Below are lattice parameter b and density for 14 crystals of space group P-1 that contain chlorine. All numbers come from PBE+D3(BJ) calculations run in VASP 6.6.1.

<table>
<tr><th>crystal</th><th>b (Å)</th><th>density (g/cm³)</th></tr>
<tr><td>Re3Se4Cl</td><td>6.6197</td><td>8.7</td></tr>
<tr><td>Re3S4Cl</td><td>6.3959</td><td>7.4</td></tr>
<tr><td>LiAgAu2Cl8</td><td>6.3609</td><td>4.7</td></tr>
<tr><td>In4P3Cl3</td><td>6.8025</td><td>4.5</td></tr>
<tr><td>Cd3Br2Cl4</td><td>6.7538</td><td>4.4</td></tr>
<tr><td>AgSbCl4</td><td>6.6336</td><td>4.2</td></tr>
<tr><td>MgZnBr3Cl</td><td>7.4430</td><td>4.1</td></tr>
<tr><td>AgAsCl4</td><td>6.5827</td><td>3.7</td></tr>
<tr><td>HfSnCl8</td><td>7.3390</td><td>3.5</td></tr>
<tr><td>SbI3Cl8</td><td>7.1186</td><td>3.4</td></tr>
<tr><td>HfTiCl8</td><td>7.3060</td><td>3.2</td></tr>
<tr><td>Mg2ZnCdCl8</td><td>7.3235</td><td>3.1</td></tr>
<tr><td>Mg2BrCl3</td><td>7.1129</td><td>2.8</td></tr>
<tr><td>ZrTiCl8</td><td>7.3219</td><td>2.7</td></tr>
</table>

Sorting by density puts the crystals roughly, but not strictly, in order of falling lattice parameter b. MgZnBr3Cl and Mg2BrCl3 go against this: MgZnBr3Cl has the higher density (4.1 g/cm³ against 2.8 g/cm³), yet its lattice parameter b is larger, 7.4430 Å against 7.1129 Å.